# Results for crystals of four elements: band gap on the k-point mesh and net spin moment per atom

I computed the band gap on the k-point mesh and net spin moment per atom of 10 crystals of four elements at the PBE+U level with VASP, and the table below summarizes the values. A gap below 0.1 eV counts as zero.

```
crystal      structure  gap on the k-point mesh (eV)  net moment per atom (μB)
Sr4CrMo2O12         P1                           1.4                     0.105
Sr3Mn2CrO9         R3m                           1.0                     0.133
MnCoAgO4          Pnma                           0.6                     0.143
Rb2NiAs2O7    P2_12_12                           3.0                     0.167
Ba5VNi2O10      I4/mmm                           0.0                     0.167
La2V3Ag2O10     I4/mmm                           1.0                     0.176
KMgCrF6           Imma                           3.5                     0.333
KMnBiO4         Pna2_1                           0.7                     0.429
NaCr3AgO7         Fmmm                           0.0                     0.500
SrV2Cr2O8           P1                           1.4                     0.615
```

For these crystals, knowing the net spin moment per atom says little about the band gap on the k-point mesh. The 3 crystals that contain silver have a mean band gap on the k-point mesh of 0.5 eV, compared with 1.6 eV for the others.